Crystals of space group R3: maximum atomic spin moment and band gap

Calculations with PBEsol in CP2K supplied the maximum atomic spin moment and band gap for the 20 crystals of space group R3 listed here. The crystal structures used here had previously been relaxed with PBE. The mean atomic mass is included for reference. It depends only on the formula and not on any calculation.

| crystal | max. spin moment of an atom (μB) | band gap (eV) | mean atomic mass (u) |
|---|---|---|---|
| ZrTiMn2O6 | 4.91 | 1.597 | 34 |
| HfTiMn2O6 | 4.92 | 1.564 | 43 |
| LaYCr2O6 | 2.82 | 1.497 | 43 |
| LaFeBi2O6 | 4.11 | 1.318 | 71 |
| ScFe2BiO6 | 3.90 | 1.078 | 46 |
| BaHfFe2O6 | 3.93 | 1.024 | 52 |
| Sc2FeBiO6 | 4.13 | 0.950 | 45 |
| TiMn2SnO6 | 4.90 | 0.865 | 37 |
| ScMn2BiO6 | 4.62 | 0.740 | 46 |
| BaHfMn2O6 | 4.65 | 0.698 | 52 |
| GaFe3O6 | 3.98 | 0.693 | 33 |
| Cr3FeO6 | 3.99 | 0.373 | 31 |
| Li2TaOsO6 | 1.71 | 0.000 | 48 |
| Li2NbOsO6 | 1.41 | 0.000 | 39 |
| Sc2MnBiO6 | 3.92 | 0.000 | 45 |
| Ta3CoW2Mo3 | 1.41 | 0.000 | 140 |
| La2TiBiO6 | 0.00 | 0.000 | 63 |
| LaRuBi2O6 | 0.84 | 0.000 | 75 |
| AlRuBi2O6 | 0.82 | 0.000 | 64 |
| MgZn3Cu2O6 | 0.58 | 0.000 | 37 |

There is a general tendency for the band gap to be larger where the maximum atomic spin moment is larger. The trend fails for BaHfMn2O6 against LaYCr2O6: BaHfMn2O6 leads in maximum atomic spin moment (4.65 μB against 2.82 μB), but its band gap is smaller (0.698 eV against 1.497 eV). The maximum atomic spin moment ranges from 0.00 μB for La2TiBiO6 to 4.92 μB for HfTiMn2O6. A close match in maximum atomic spin moment does not guarantee a close match in band gap. BaHfFe2O6 and Cr3FeO6 lie at 3.93 μB and 3.99 μB in the one, yet at 1.024 eV and 0.373 eV in the other.